The table below contains 6 point defects in crystals that contain tungsten, together with their distance to the site's neighbours and maximum gap near the Fermi level as calculated in GPAW with PBEsol.

| crystal | crystal structure | defect | mean distance to neighbours (Å) | max. gap near the Fermi level (eV) |
|---|---|---|---|---|
| WS2 | – | As-doped, sheet, cell of 36 atoms | 2.565 | 1.85 |
| WMoSe2S2 | – | 25% Cl, sheet | 2.497 | 1.07 |
| WO3 | P2_1/c | 4.17% N | 1.937 | 0.72 |
| WTe2 | – | 12.5% I, sheet | 2.777 | 0.55 |
| WMoO6 | P4mm | Nb-doped, cell of 32 atoms | 1.918 | 0.51 |
| W3MoO12 | Pmm2 | V-doped, cell of 32 atoms | 1.823 | 0.38 |

As a general tendency, the distance to the site's neighbours is larger where the maximum gap near the Fermi level is larger. One exception concerns WMoSe2S2 with 25% Cl and WTe2 with 12.5% I. The maximum gap near the Fermi level is larger for WMoSe2S2 with 25% Cl (1.07 eV) than for WTe2 with 12.5% I (0.55 eV), while the distance to the site's neighbours of WMoSe2S2 with 25% Cl, at 2.497 Å, is smaller than that of WTe2 with 12.5% I, at 2.777 Å. Of all crystals listed, WTe2 with 12.5% I has the largest distance to the site's neighbours (2.777 Å), while V-doped W3MoO12 has the smallest (1.823 Å).